# Computed change in volume per atom and density of states near the Fermi level of point defects in crystals that contain lanthanum

All values in the following table come from PBEsol calculations in VASP and give the change in volume per atom and density of states near the Fermi level of 16 point defects in crystals that contain lanthanum.

```
crystal    crystal structure                                           defect  change in volume (%)  DOS within 0.4 eV of the Fermi level (states/eV per atom)
LaY2                   P-6m2                                           25% Ca                  3.25                                                       1.68
La2Sb                 I4/mmm  25% Ge, +1.6% biaxial strain in the (001) plane                 -1.77                                                       1.18
La2MgNi2              P4/mbm                                         12.5% Zn                  2.19                                                       0.77
LaRh3B                 Pm-3m                                           25% Al                  5.55                                                       0.64
LaMn2Si2              I4/mmm  25% Sb, −1.5% biaxial strain in the (001) plane                  4.68                                                       0.64
LaInPt                 P-62m                                         16.7% Pb                  0.69                                                       0.63
LaCu5                 P6/mmm                                           25% Hf                 -3.26                                                       0.60
LaCuSi              P6_3/mmc                       As-doped, cell of 24 atoms                  0.02                                                       0.59
LaRhAs                I4_1md                                           25% Si                 -0.29                                                       0.58
La3InN                P4/mmm  25% Bi, −1.2% biaxial strain in the (001) plane                 -0.13                                                       0.56
LaInPd2             P6_3/mmc                       Sn-doped, cell of 32 atoms                  0.05                                                       0.54
La3Al11                 Immm                                         16.7% Hf                 -2.86                                                       0.41
LaCrGe3             P6_3/mmc                                         16.7% Sr                  0.39                                                       0.36
LiLaSb2               P4/nmm                       Ba-doped, cell of 32 atoms                  1.39                                                       0.30
La2TiMoN4              P-6m2                        S-doped, cell of 32 atoms                  2.78                                                       0.30
LaFe4P12                Im-3                                         12.5% Ni                  0.19                                                       0.05
```

No clear trend links the density of states near the Fermi level to the change in volume per atom in the data shown here.